For 7 crystals of three elements we calculated the band gap and maximum zone-centre phonon frequency without LO shift with PW91 in Quantum ESPRESSO. The values are set out in the following table.

```
crystal,band gap (eV),"max. phonon at Γ, no LO shift (cm⁻¹)"
YPtBi (half-Heusler),0.00,154
AgAu2N (P4/mmm),0.00,473
ZrHfN2 (P4/mmm),0.00,499
BaSnO3 (cubic perovskite),0.44,572
SrSnO3 (cubic perovskite),1.02,659
ScAlN2 (R-3m),0.83,671
GeSnO3 (cubic perovskite),1.73,725
```

A higher maximum zone-centre phonon frequency without LO shift tends to go with a larger band gap, although not in every case. ScAlN2 and SrSnO3 are an exception: the maximum zone-centre phonon frequency without LO shift of ScAlN2 is higher (671 cm⁻¹ against 659 cm⁻¹), but its band gap of 0.83 eV is smaller than that of SrSnO3 (1.02 eV). For maximum zone-centre phonon frequency without LO shift, the extremes are GeSnO3 at 725 cm⁻¹ and YPtBi at 154 cm⁻¹, the former being the highest and the latter the lowest in the table.

As a rule, PW91 gives band gaps smaller than the measured ones.